Calculations with PBE in SIESTA give the band gaps shown here. The set holds 16 crystals of space group P4/nmm that contain oxygen. Unlike the other values, the mean atomic mass is not computed. It is read off the formula.

```json
[
  {"crystal": "CsLaMoO5", "mean atomic mass (u)": 56.0, "band gap (eV)": 2.89},
  {"crystal": "YClO", "mean atomic mass (u)": 46.8, "band gap (eV)": 5.15},
  {"crystal": "Sr2FeO3F", "mean atomic mass (u)": 42.6, "band gap (eV)": 0.00},
  {"crystal": "CaAgOF", "mean atomic mass (u)": 45.7, "band gap (eV)": 0.33},
  {"crystal": "ReMoO6", "mean atomic mass (u)": 47.3, "band gap (eV)": 0.00},
  {"crystal": "SrAgOF", "mean atomic mass (u)": 57.6, "band gap (eV)": 0.37},
  {"crystal": "LaMnSbO", "mean atomic mass (u)": 82.9, "band gap (eV)": 0.00},
  {"crystal": "LiLaVO4", "mean atomic mass (u)": 37.3, "band gap (eV)": 0.00},
  {"crystal": "AgPbOF", "mean atomic mass (u)": 87.5, "band gap (eV)": 0.99},
  {"crystal": "MoO3", "mean atomic mass (u)": 36.0, "band gap (eV)": 0.00},
  {"crystal": "BaSrScNbO6", "mean atomic mass (u)": 45.9, "band gap (eV)": 0.65},
  {"crystal": "LaClO", "mean atomic mass (u)": 63.5, "band gap (eV)": 4.15},
  {"crystal": "BaNaZrBiO6", "mean atomic mass (u)": 55.7, "band gap (eV)": 1.03},
  {"crystal": "NaLiO", "mean atomic mass (u)": 15.3, "band gap (eV)": 3.12},
  {"crystal": "YBrO", "mean atomic mass (u)": 61.6, "band gap (eV)": 4.67},
  {"crystal": "LaCrSbO", "mean atomic mass (u)": 82.2, "band gap (eV)": 0.00}
]
```

No clear link between band gap and mean atomic mass appears here.

Measured band gaps are usually larger than those calculated with PBE.